### Calculated formation energy, volume per atom and density of crystals that contain calcium

For 10 crystals that contain calcium, MACE 0.3.16 calculations at the MACE-MPA-0 level give the formation energy, volume per atom and density shown below.

| crystal | structure | formation energy (eV/atom) | volume per atom (Å³) | density (g/cm³) |
|---|---|---|---|---|
| Ca2SiO4 | Pnma | −3.2318 | 14.2 | 2.9 |
| Ca2TiRuO6 | I4/m | −2.6090 | 11.7 | 4.6 |
| CaZn3O4 | Cm | −1.8769 | 13.7 | 4.5 |
| Ca2LaTaN4 | I-4m2 | −1.1664 | 14.5 | 6.5 |
| BaCa2As2 | Cmc2_1 | −1.1404 | 31.4 | 3.9 |
| Ca2HN | P-3m1 | −0.7654 | 16.9 | 2.3 |
| CaPd | CsCl type | −0.6846 | 21.9 | 5.5 |
| Ca2Ge | antifluorite | −0.6058 | 30.5 | 2.8 |
| CaNiAgP2 | I-4m2 | −0.5252 | 16.7 | 5.4 |
| CaCd2 | P6/mmm | −0.3414 | 26.8 | 5.5 |

Crystals with a higher formation energy mostly have a larger volume per atom as well. Compare CaNiAgP2 with BaCa2As2. With −0.5252 eV/atom, CaNiAgP2 has the higher formation energy (against −1.1404 eV/atom), yet its volume per atom of 16.7 Å³ is smaller than the 31.4 Å³ of BaCa2As2.